# The net spin moment per atom, formation energy and mean nearest-neighbour distance of crystals that contain ruthenium from calculation

For 9 crystals that contain ruthenium, the net spin moment per atom, formation energy and mean nearest-neighbour distance given below were calculated with PBE in SIESTA 5.4.2. The mean atomic mass requires no calculation, since the formula alone fixes it.

| crystal | mean atomic mass (u) | net moment per atom (μB) | formation energy (eV/atom) | mean nearest-neighbour distance (Å) |
|---|---|---|---|---|
| NiPtRhRu (Pmmm) | 114.4 | 0.30 | 0.0781 | 2.6742 |
| CoRu (CsCl type) | 80.0 | 0.89 | 0.3409 | 2.5374 |
| MnCoRuSi (F-43m) | 60.8 | 1.00 | -0.4145 | 2.5131 |
| Ba4TiRuSn2O12 (I4/mmm) | 56.4 | 0.11 | -2.3339 | 2.1947 |
| Ba2TiRuO6 (P4/mmm) | 52.0 | 0.07 | -2.6490 | 2.1708 |
| BaRu2PbO6 (P4/nbm) | 64.3 | 0.34 | -1.4376 | 2.1500 |
| Na2RuO3 (C2/m) | 32.5 | 0.33 | -1.4017 | 2.1317 |
| Na4IrRuO6 (C2) | 40.1 | 0.23 | -1.3498 | 2.1314 |
| Ca2TiRuO6 (P4/mmm) | 32.5 | 0.02 | -2.5280 | 2.0932 |

Crystals with a larger mean nearest-neighbour distance tend to have a higher mean atomic mass as well. The trend does not hold for Ba4TiRuSn2O12 relative to BaRu2PbO6. The mean nearest-neighbour distance is larger for Ba4TiRuSn2O12 (2.1947 Å) than for BaRu2PbO6 (2.1500 Å), while the mean atomic mass is lower for Ba4TiRuSn2O12 (56.4 u) than for BaRu2PbO6 (64.3 u). The smallest mean nearest-neighbour distance, 2.0932 Å, belongs to Ca2TiRuO6, and the largest, 2.6742 Å, to NiPtRhRu. Whether every crystal listed here can actually be made is not settled by such calculations, and some are known only on paper.